Here are 8 zirconium-doped crystals that contain gold together with their change in volume per atom, distance to the site's neighbours and substitution energy. These values are calculated, not measured: the method is PET-OMat-S, and the program is UPET 0.3.1.

| crystal | crystal structure | defect | change in volume (%) | mean distance to neighbours (Å) | substitution energy (eV) |
|---|---|---|---|---|---|
| Au | fcc | Zr-doped, cell of 27 atoms | 0.72 | 2.93 | -1.769 |
| Au5Sn | R32 | Zr-doped, cell of 24 atoms | -0.34 | 2.94 | -1.626 |
| Ta3Au | Pm-3n | Zr-doped, cell of 32 atoms | 0.62 | 3.07 | -0.226 |
| TiAu | P4/nmm | Zr-doped, cell of 32 atoms | 1.15 | 3.05 | -0.046 |
| ThAu | Cmcm | Zr-doped, cell of 24 atoms | -1.85 | 3.05 | 0.503 |
| LaAu | Cmcm | Zr-doped, cell of 24 atoms | -2.42 | 3.02 | 1.191 |
| YAuGe | P6_3mc | Zr-doped, cell of 24 atoms | -1.28 | 3.20 | 1.250 |
| La2Au5Pd5 | P-3m1 | Zr-doped, cell of 36 atoms | -1.35 | 3.48 | 1.819 |

In most rows, the distance to the site's neighbours is larger when the substitution energy is higher. This is a tendency rather than a strict rule. Compare Zr-doped LaAu and Zr-doped Ta3Au. Zr-doped LaAu has the higher substitution energy, 1.191 eV against -0.226 eV. But its distance to the site's neighbours, 3.02 Å, is smaller than the 3.07 Å of Zr-doped Ta3Au.

The defect energies are for neutral defects, with atoms exchanged with the pure elements.